We consider 12 crystals that contain palladium. Their maximum zone-centre phonon frequency without LO shift, density, minimum optical phonon frequency and mean nearest-neighbour distance were calculated with UPET at the PET-MAD-S 1.6 level and are listed below.

| crystal | max. phonon at Γ, no LO shift (cm⁻¹) | density (g/cm³) | min. optical phonon at Γ (cm⁻¹) | mean nearest-neighbour distance (Å) |
|---|---|---|---|---|
| Cu2PdH2 (I4/mmm) | 1268.7 | 9.0 | 108.1 | 1.7840 |
| V3InCu3Pd (P4mm) | 280.2 | 8.5 | 106.0 | 2.6157 |
| CuPdSnSb (P3m1) | 218.9 | 8.7 | 100.1 | 2.6776 |
| ZnPdRuPb (P4mm) | 186.3 | 12.2 | 80.1 | 2.7214 |
| PdTe2 (CdI2 type) | 176.5 | 7.9 | 79.6 | 2.7254 |
| PdPtTe2 (R3m) | 190.8 | 9.8 | 79.1 | 2.6148 |
| Rb2AgPdF6 (I4/mmm) | 463.2 | 5.1 | 49.9 | 2.2804 |
| PdPt3Si2Ge2 (Pm) | 354.6 | 11.8 | 37.7 | 2.4458 |
| La2CuPdSb4 (P-4m2) | 170.3 | 7.7 | 28.8 | 2.9510 |
| PdPtBr8 (Imm2) | 251.7 | 5.7 | 22.5 | 2.4650 |
| Ag2PdO2 (Immm) | 501.4 | 8.6 | 19.0 | 2.1318 |
| InCu3PdBi (P-6m2) | 188.3 | 10.1 | -50.3 | 2.5855 |

As the mean nearest-neighbour distance increases, the maximum zone-centre phonon frequency without LO shift mostly decreases. Not every pair follows this pattern. For V3InCu3Pd the mean nearest-neighbour distance is 2.6157 Å and for InCu3PdBi it is 2.5855 Å, so V3InCu3Pd has the larger mean nearest-neighbour distance, yet the maximum zone-centre phonon frequency without LO shift of V3InCu3Pd, 280.2 cm⁻¹, is higher than the 188.3 cm⁻¹ of InCu3PdBi. La2CuPdSb4 shows the largest mean nearest-neighbour distance in the table (2.9510 Å), while the smallest belongs to Cu2PdH2 (1.7840 Å).

Imaginary phonon frequencies are reported in the table as negative values. Any such value shows that the structure is not stable in this form. These calculations do not determine whether every crystal listed can be made. Several exist only on paper.